# A table of density, volume per atom and density of states near the Fermi level for crystals of space group R-3m that contain carbon

All of the numbers in the following table come from calculations with rev-vdW-DF2, run in VASP. They give the density, volume per atom and density of states near the Fermi level of 7 crystals of space group R-3m that contain carbon.

| crystal | density (g/cm³) | volume per atom (Å³) | DOS within 0.2 eV of the Fermi level (states/eV per atom) |
|---|---|---|---|
| CrAlC | 4.85 | 10.39 | 0.81 |
| Zr2Hf2C3N | 9.80 | 12.48 | 0.16 |
| FePC | 4.49 | 12.19 | 0.49 |
| CrPC | 4.83 | 10.88 | 0.67 |
| NbPC | 5.75 | 13.08 | 0.51 |
| CrBC | 5.39 | 7.69 | 0.69 |
| Zr2Ti2C3N | 5.99 | 11.37 | 0.25 |

If we sort the table by density of states near the Fermi level, CrAlC comes out on top with 0.81 states/eV per atom, and Zr2Hf2C3N sits at the bottom with 0.16 states/eV per atom. The volume per atom and the density of states near the Fermi level generally move in opposite directions here: where the volume per atom is larger, the density of states near the Fermi level is usually lower. An exception can be found in NbPC and Zr2Ti2C3N. With 13.08 Å³, NbPC has a larger volume per atom than Zr2Ti2C3N with 11.37 Å³, yet its density of states near the Fermi level (0.51 states/eV per atom) is higher than the density of states near the Fermi level of Zr2Ti2C3N (0.25 states/eV per atom). Averaged over the 3 crystals that contain chromium, the density of states near the Fermi level is 0.72 states/eV per atom. For all the other crystals, the average is 0.35 states/eV per atom.